**Debye temperature, Poisson's ratio and longitudinal speed of sound in crystals that contain titanium**

The table lists Debye temperature, Poisson's ratio and longitudinal speed of sound for 11 crystals that contain titanium. All values were calculated with PET-OMat-S in UPET 0.3.1.

```json
[
  {"crystal": "TiIrSi2", "structure": "Pmn2_1", "elastic Debye temperature (K)": 284, "Poisson's ratio": 0.40, "longitudinal speed of sound (km/s)": 5.075},
  {"crystal": "HfTiV2O8", "structure": "Pm", "elastic Debye temperature (K)": 339, "Poisson's ratio": 0.36, "longitudinal speed of sound (km/s)": 5.669},
  {"crystal": "TiAlCu", "structure": "P3m1", "elastic Debye temperature (K)": 334, "Poisson's ratio": 0.36, "longitudinal speed of sound (km/s)": 5.186},
  {"crystal": "TiNiPt", "structure": "Imm2", "elastic Debye temperature (K)": 314, "Poisson's ratio": 0.35, "longitudinal speed of sound (km/s)": 4.754},
  {"crystal": "TiCu2Mo", "structure": "Pmmm", "elastic Debye temperature (K)": 356, "Poisson's ratio": 0.35, "longitudinal speed of sound (km/s)": 5.316},
  {"crystal": "Ti2Ag2SiGe", "structure": "Pmn2_1", "elastic Debye temperature (K)": 363, "Poisson's ratio": 0.31, "longitudinal speed of sound (km/s)": 5.237},
  {"crystal": "TiVCo4Sn2", "structure": "P4/nmm", "elastic Debye temperature (K)": 425, "Poisson's ratio": 0.29, "longitudinal speed of sound (km/s)": 5.635},
  {"crystal": "Hf2Ti5N7", "structure": "C2/m", "elastic Debye temperature (K)": 640, "Poisson's ratio": 0.27, "longitudinal speed of sound (km/s)": 7.448},
  {"crystal": "TiTa2C2", "structure": "R-3m", "elastic Debye temperature (K)": 487, "Poisson's ratio": 0.26, "longitudinal speed of sound (km/s)": 6.008},
  {"crystal": "TiCo6Si5Ge", "structure": "P-6m2", "elastic Debye temperature (K)": 632, "Poisson's ratio": 0.24, "longitudinal speed of sound (km/s)": 7.469},
  {"crystal": "ZrTi2NbB8", "structure": "Cmmm", "elastic Debye temperature (K)": 1002, "Poisson's ratio": 0.15, "longitudinal speed of sound (km/s)": 9.984}
]
```

As a rule, where the Poisson's ratio is higher, the Debye temperature is lower. Against the trend, HfTiV2O8 has a higher Poisson's ratio than TiNiPt, 0.36 against 0.35, and a Debye temperature that is higher, 339 K against 314 K. 0.40 for TiIrSi2 is the highest Poisson's ratio listed. The lowest is 0.15, for ZrTi2NbB8.